The table lists the estimated Vickers hardness and transverse speed of sound of 6 crystals of three elements, calculated with HSE06 in VASP.

| crystal | estimated Vickers hardness (GPa) | transverse speed of sound (km/s) |
|---|---|---|
| B2PN (P-4m2) | 35 | 8.5 |
| B2AsN (P-4m2) | 28 | 6.1 |
| B2AsP (P-4m2) | 24 | 6.1 |
| GaAlN2 (P3m1) | 19 | 5.1 |
| B2SbAs (P-4m2) | 17 | 4.4 |
| GaInP2 (P3m1) | 7 | 3.1 |

With 8.5 km/s, B2PN has the highest transverse speed of sound of all entries, whereas the transverse speed of sound of GaInP2, 3.1 km/s, is the lowest. Estimated Vickers hardness and transverse speed of sound are positively correlated in this set: crystals whose estimated Vickers hardness is higher mostly have a higher transverse speed of sound. Separating the 3 crystals that contain nitrogen from the others gives mean transverse speeds of sound of 6.6 km/s and 4.5 km/s, respectively.